Summary of Debye temperature and Young's modulus for crystals of three elements

The following table contains calculated values of the Debye temperature and Young's modulus for 11 crystals of three elements. The calculations were performed in the unnamed code with PBEsol.

\begin{tabular}{lrrr}
\hline
crystal & structure & elastic Debye temperature (K) & Young's modulus (GPa) \\
\hline
ZrTi3N4 & Pm-3m & 849 & 457 \\
AlMoO4 & Cmmm & 794 & 351 \\
ScIn3N4 & Pm-3m & 544 & 272 \\
NbMoN & P3m1 & 475 & 259 \\
ZnCdO2 & R-3m & 383 & 138 \\
ThGeO4 & I4\_1/amd & 382 & 148 \\
CoCuSn4 & P4/mmm & 254 & 93 \\
ZnCd3Te4 & P3m1 & 169 & 41 \\
WPbS4 & I4\_1/a & 162 & 32 \\
Rb3Mo2Cl9 & P6\_3/mmc & 153 & 17 \\
Ca5MgSe6 & Cm & 143 & 15 \\
\hline
\end{tabular}

At 457 GPa, the Young's modulus of ZrTi3N4 is the highest in this set. That of Ca5MgSe6, at 15 GPa, is the lowest. As a rule, though not without exceptions, the crystals with the higher Debye temperature are also those with the higher Young's modulus.

The tendency is not followed by ZnCdO2 and ThGeO4. Here ZnCdO2 has the higher Debye temperature, 383 K compared with 382 K, while its Young's modulus of 138 GPa is lower than the value of 148 GPa for ThGeO4. For the 3 crystals in the table that contain nitrogen, the mean Young's modulus amounts to 329 GPa. The remaining crystals average 104 GPa.